Below are band gap and effective hole mass of 10 crystals that contain chlorine, calculated with PBE using VASP 6.6.1. The crystal structures were relaxed beforehand with PBEsol. The column of mean atomic mass is taken from the formulas alone.

| crystal | band gap (eV) | hole mass (mₑ) | mean atomic mass (u) |
|---|---|---|---|
| CsCl (CsCl type) | 5.35 | 1.295 | 84.2 |
| Cs2BrCl (P4/mmm) | 4.88 | 1.017 | 95.3 |
| Cs3RbI3Cl (R-3m) | 3.81 | 0.792 | 112.5 |
| Mg3H2Cl4 (I4/mmm) | 3.80 | 0.916 | 24.1 |
| CsRbScTlCl6 (F-43m) | 3.28 | 0.654 | 68.0 |
| Cs2ZrI3Cl3 (R3m) | 2.07 | 0.706 | 93.8 |
| Cs2Pb2Br3Cl3 (Pmmm) | 1.60 | 0.165 | 102.6 |
| MgAg6Cl8 (Fm-3m) | 1.16 | 0.677 | 63.7 |
| Cs2SiI3Cl3 (R3m) | 1.10 | 0.669 | 86.8 |
| In2AuCl3 (P-3m1) | 1.07 | 0.577 | 88.8 |

At the top of the range in effective hole mass stands CsCl with 1.295 mₑ. At the bottom stands Cs2Pb2Br3Cl3 with 0.165 mₑ. On the whole, effective hole mass follows band gap: where the band gap is larger, the effective hole mass tends to be larger. The trend does not hold for CsRbScTlCl6 and MgAg6Cl8. Although the band gap of CsRbScTlCl6 is larger (3.28 eV versus 1.16 eV), its effective hole mass is smaller (0.654 mₑ versus 0.677 mₑ).